Table of density and bulk modulus for crystals of space group P4/mbm

The table lists the density and bulk modulus of 10 crystals of space group P4/mbm. All values were calculated with PBE in the unnamed code.

```json
[
  {"crystal": "HfPbO3", "density (g/cm³)": 10.09, "bulk modulus (GPa)": 156.51},
  {"crystal": "SrHfO3", "density (g/cm³)": 7.44, "bulk modulus (GPa)": 149.65},
  {"crystal": "MgHfO3", "density (g/cm³)": 6.65, "bulk modulus (GPa)": 162.65},
  {"crystal": "LiRh2Si2", "density (g/cm³)": 6.55, "bulk modulus (GPa)": 165.73},
  {"crystal": "ScAlO3", "density (g/cm³)": 4.14, "bulk modulus (GPa)": 198.40},
  {"crystal": "Ca3Ag2", "density (g/cm³)": 3.82, "bulk modulus (GPa)": 32.34},
  {"crystal": "LiY2Si2", "density (g/cm³)": 3.74, "bulk modulus (GPa)": 68.57},
  {"crystal": "Ca3In2", "density (g/cm³)": 3.62, "bulk modulus (GPa)": 29.81},
  {"crystal": "Rb2ClF", "density (g/cm³)": 3.23, "bulk modulus (GPa)": 14.43},
  {"crystal": "Ca3Mg2", "density (g/cm³)": 1.61, "bulk modulus (GPa)": 22.63}
]
```

Crystals with a higher bulk modulus mostly have a higher density as well. ScAlO3 and HfPbO3 go against this trend. ScAlO3 has the higher bulk modulus of the two, 198.40 GPa against 156.51 GPa. Yet its density is lower: 4.14 g/cm³ against 10.09 g/cm³.

LiRh2Si2 and SrHfO3 are another exception. LiRh2Si2 has the higher bulk modulus, with 165.73 GPa against 149.65 GPa. Yet its density is lower than that of SrHfO3, with 6.55 g/cm³ against 7.44 g/cm³. Of all crystals here, HfPbO3 has the highest density, with 10.09 g/cm³. At the other end is Ca3Mg2, with 1.61 g/cm³.